The table contains 14 crystals of three elements together with their maximum atomic spin moments, which were calculated with LDA (VWN) in FLEUR. For the geometry, structures that had previously been relaxed with PBEsol were used. The mean atomic mass in the table was not a result of the calculations but followed directly from the formula of each crystal.

```json
[
  {"crystal": "EuPdGe3", "structure": "I4mm", "mean atomic mass (u)": 95.3, "max. spin moment of an atom (μB)": 6.68},
  {"crystal": "RbFeF3", "structure": "cubic perovskite", "mean atomic mass (u)": 39.7, "max. spin moment of an atom (μB)": 3.44},
  {"crystal": "FePdPt2", "structure": "Pmmm", "mean atomic mass (u)": 138.1, "max. spin moment of an atom (μB)": 3.19},
  {"crystal": "Fe2Ni3Pt3", "structure": "P-4m2", "mean atomic mass (u)": 109.1, "max. spin moment of an atom (μB)": 2.95},
  {"crystal": "ErNbC2", "structure": "R-3m", "mean atomic mass (u)": 71.0, "max. spin moment of an atom (μB)": 2.73},
  {"crystal": "MnFeNi2", "structure": "Pmmm", "mean atomic mass (u)": 57.0, "max. spin moment of an atom (μB)": 2.61},
  {"crystal": "MnFe2Ni5", "structure": "Cmmm", "mean atomic mass (u)": 57.5, "max. spin moment of an atom (μB)": 2.57},
  {"crystal": "ZrFe2Sn2", "structure": "I4/mmm", "mean atomic mass (u)": 88.1, "max. spin moment of an atom (μB)": 2.33},
  {"crystal": "FeCo6Sb", "structure": "P4/mmm", "mean atomic mass (u)": 66.4, "max. spin moment of an atom (μB)": 2.26},
  {"crystal": "ZrAlFe4", "structure": "F-43m", "mean atomic mass (u)": 56.9, "max. spin moment of an atom (μB)": 1.51},
  {"crystal": "CeCdPd", "structure": "P-62m", "mean atomic mass (u)": 119.6, "max. spin moment of an atom (μB)": 0.51},
  {"crystal": "Li3FeN2", "structure": "Ibam", "mean atomic mass (u)": 17.4, "max. spin moment of an atom (μB)": 0.25},
  {"crystal": "CePd2Si2", "structure": "I4/mmm", "mean atomic mass (u)": 81.8, "max. spin moment of an atom (μB)": 0.06},
  {"crystal": "TiCoGe", "structure": "P-62m", "mean atomic mass (u)": 59.8, "max. spin moment of an atom (μB)": 0.00}
]
```

The maximum atomic spin moment ranged from 0.00 μB for TiCoGe to 6.68 μB for EuPdGe3. No clear relation between maximum atomic spin moment and mean atomic mass could be seen in this table.